## Density and formation energy for a set of crystals that contain zirconium

The table lists the density and formation energy of 12 crystals that contain zirconium, as calculated with PBE in the unnamed code. The mean atomic mass is not a result of the calculations but follows from the chemical formula.

| crystal | density (g/cm³) | formation energy (eV/atom) | mean atomic mass (u) |
|---|---|---|---|
| ZrAu2 (I4/mmm) | 14.085 | -0.6085 | 161.7 |
| ZrHfTi2Re8 (P3m1) | 15.175 | -0.2858 | 154.6 |
| ZrTa2Nb2N5 (R3m) | 10.669 | -1.0688 | 70.9 |
| Zr3TiAl3Sn (Pm) | 5.591 | -0.4072 | 65.1 |
| Lu2ZrCoO6 (Fm-3m) | 8.250 | -2.3123 | 59.6 |
| Zr3C2 (P6_3/mmc) | 6.214 | -0.7701 | 59.5 |
| ZrTiMo2Si4 (Pmm2) | 5.833 | -0.3257 | 55.4 |
| ZrNbC2 (P4/mmm) | 7.147 | -0.7626 | 52.0 |
| ZrWO5 (C2) | 5.721 | -2.6476 | 50.7 |
| BaSr2Zr2SnO9 (Cmmm) | 5.785 | -2.9017 | 50.5 |
| K2La2ZrSn3O12 (I4mm) | 5.917 | -2.3667 | 49.8 |
| LiZrS2 (R3m) | 3.689 | -1.5313 | 40.6 |

The highest density in the table is found for ZrHfTi2Re8 (15.175 g/cm³), the lowest for LiZrS2 (3.689 g/cm³). A general tendency is observed for the mean atomic mass and the density to rise together. The tendency is not followed by Zr3TiAl3Sn and ZrNbC2. Although the mean atomic mass of Zr3TiAl3Sn is higher (65.1 u against 52.0 u), its density is lower than that of ZrNbC2 (5.591 g/cm³ against 7.147 g/cm³). Although the atoms of Zr3TiAl3Sn are heavier on average than those of ZrNbC2, Zr3TiAl3Sn is the less dense of the two. This is because its atoms take up more room, with a volume per atom of 19.4 Å³ compared with 12.1 Å³.

It cannot be concluded from these calculations that all of the crystals can be made. Some exist only on paper.